## Point defects in crystals that contain titanium: computed maximum atomic spin moment and maximum gap near the Fermi level

The following table holds the maximum atomic spin moment and maximum gap near the Fermi level of 10 point defects in crystals that contain titanium. All values come from calculations with PBE+U in SIESTA 5.4.2. The crystal structures stem from an earlier relaxation with PBEsol.

| crystal | crystal structure | defect | max. spin moment of an atom (μB) | max. gap near the Fermi level (eV) |
|---|---|---|---|---|
| ZrHf2TiO8 | P-42m | Ta-doped, cell of 48 atoms | 0.51 | 3.41 |
| BaSrTi2O6 | I4mm | N-doped, cell of 30 atoms | 0.63 | 1.30 |
| ZrTiO4 | C2/m | N-doped, cell of 36 atoms | 0.64 | 1.81 |
| HfTi3O8 | C222 | N-doped, cell of 36 atoms | 0.66 | 1.40 |
| MgTi2P2O10 | P2_1/c | Ti interstitial, cell of 31 atoms | 0.71 | 1.18 |
| BaTiO3 | R3m | 8.33% N | 0.71 | 1.62 |
| TiSi2O6 | C222 | 4.17% N | 0.81 | 2.79 |
| TiO2 | Fd-3m | N-doped, cell of 24 atoms | 0.83 | 2.56 |
| LuScTi2O7 | C2 | 25% V | 0.91 | 1.70 |
| TiNi4GeO8 | F-43m | 12.5% N | 1.67 | 1.44 |

TiNi4GeO8 with 12.5% N has the largest maximum atomic spin moment in the table (1.67 μB), and Ta-doped ZrHf2TiO8 has the smallest maximum atomic spin moment (0.51 μB). We find no clear connection between the maximum atomic spin moment and the maximum gap near the Fermi level here.